Here we have 8 films that contain tellurium, and the table gives their mean nearest-neighbour distance, surface energy and band gap as we calculate them with PBEsol in Quantum ESPRESSO.

| crystal | crystal structure | film | mean nearest-neighbour distance (Å) | surface energy (J/m²) | band gap (eV) |
|---|---|---|---|---|---|
| Pb6Te3Se2S(010) | C2/m | 6.6 Å | 2.98 | 0.53 | 0.00 |
| Bi3SbTe4Se2(010) | Cm | 6.4 Å | 2.80 | 0.51 | 0.00 |
| Nb3Te4(0001) | P6_3/m | 5.4 Å | 2.72 | 0.88 | 0.00 |
| Cd5Te4S(11-20) | R3m | 6.8 Å | 2.69 | 0.28 | 1.48 |
| CdAg2SiTe4(100) | I-42m | 9.4 Å | 2.60 | 0.50 | 0.51 |
| ZnTe(110) | zinc blende | 12.8 Å | 2.60 | 0.34 | 1.66 |
| Cd5Te2SeS2(11-20) | R3m | 6.5 Å | 2.59 | 0.31 | 1.49 |
| MnFeTe2(10-10) | P-3m1 | 7.0 Å | 2.54 | 0.75 | 0.00 |

Band gap and surface energy tend to pull in opposite directions here: a larger band gap usually comes with a lower surface energy. Not every pair follows it. ZnTe(110) has a band gap of 1.66 eV and Cd5Te4S(11-20) one of 1.48 eV, but the surface energy of ZnTe(110) is 0.34 J/m², which is higher than the 0.28 J/m² of Cd5Te4S(11-20). Averaging the band gap over the 3 crystals that contain cadmium gives 1.16 eV. Over the remaining crystals it gives 0.33 eV.